Calculated volume per atom, lattice parameter b, Young's modulus and bulk modulus for crystals of space group P1 that contain lead

For 6 crystals of space group P1 that contain lead, the volume per atom, lattice parameter b, Young's modulus and bulk modulus were calculated with PET-OMat-S using UPET 0.3.1, and the results are collected in the table.

| crystal | volume per atom (Å³) | b (Å) | Young's modulus (GPa) | bulk modulus (GPa) |
|---|---|---|---|---|
| SiPb11 | 31.200 | 7.8133 | 22.9 | 36.85 |
| SiGe10Pb | 22.454 | 6.1180 | 77.5 | 46.31 |
| SiGe2Pb | 27.119 | 8.4870 | 67.1 | 48.48 |
| PtPb3P2 | 26.479 | 6.3284 | 42.6 | 50.14 |
| Si20Ge2SnPb | 21.878 | 8.8425 | 123.7 | 76.23 |
| Si3Ge2SnPb2C4 | 17.733 | 6.1269 | 91.7 | 83.57 |

Crystals with a larger volume per atom mostly had a lower bulk modulus. Against this tendency, SiGe2Pb had a larger volume per atom than SiGe10Pb (27.119 Å³ against 22.454 Å³) but a bulk modulus that was higher (48.48 GPa against 46.31 GPa). The bulk modulus ranged from 36.85 GPa for SiPb11 to 83.57 GPa for Si3Ge2SnPb2C4, so these two crystals had the lowest and the highest bulk modulus in the set.